## Calculated maximum gap near the Fermi level and maximum atomic spin moment of point defects in crystals that contain oxygen

The following table contains maximum gap near the Fermi level and maximum atomic spin moment for 7 point defects in crystals that contain oxygen. The values were calculated with SIESTA 5.4.2 at the PBE+D3(BJ) level. Structural relaxation was carried out in advance with PBEsol.

| crystal | crystal structure | defect | max. gap near the Fermi level (eV) | max. spin moment of an atom (μB) |
|---|---|---|---|---|
| BaSnO3 | cubic perovskite | Ba vacancy, cell of 34 atoms | 0.6 | 0.104 |
| Mg3ZnO4 | Cmmm | Au-doped, cell of 32 atoms | 0.8 | 0.481 |
| Al2GaInO6 | R3 | 16.7% N | 1.9 | 0.629 |
| Mg2ZnO3 | Immm | Zn vacancy, +1.5% biaxial strain in the (001) plane, cell of 29 atoms | 3.3 | 0.183 |
| MgAlGaO4 | Imma | Mg vacancy, cell of 27 atoms | 3.3 | 0.455 |
| Si3CO8 | C2 | In-doped, cell of 48 atoms | 4.6 | 0.267 |
| GaInO3 | P6_3/mmc | In vacancy, cell of 29 atoms | 1.6 | 0.344 |

No systematic connection is found between the maximum gap near the Fermi level and the maximum atomic spin moment of the crystals listed. Of all entries, the maximum gap near the Fermi level is largest for In-doped Si3CO8 (4.6 eV) and smallest for the Ba vacancy in BaSnO3 (0.6 eV).